FLEUR was used to calculate effective electron masses at the LDA level for 6 crystals that contain zinc, and the table reports the values obtained. Structural relaxation was performed separately, with PBEsol. The mean atomic mass is not a calculated result. It follows directly from the chemical formula.

| crystal | electron mass (mₑ) | mean atomic mass (u) |
|---|---|---|
| ZnSe (zinc blende) | 0.08 | 72 |
| ZnTe (zinc blende) | 0.08 | 96 |
| ZnO (zinc blende) | 0.12 | 41 |
| CaZnO2 (I4_1/amd) | 0.34 | 34 |
| ZnS (zinc blende) | 0.16 | 49 |
| Zn3SnO4 (Cm) | 0.63 | 47 |

Crystals with a larger effective electron mass mostly have a lower mean atomic mass. ZnS and ZnO deviate from this tendency. ZnS has the larger effective electron mass of the two (0.16 mₑ against 0.12 mₑ), yet its mean atomic mass is higher than that of ZnO (49 u against 41 u). The 3 crystals that contain oxygen have a mean effective electron mass of 0.36 mₑ. The others have a mean of 0.11 mₑ.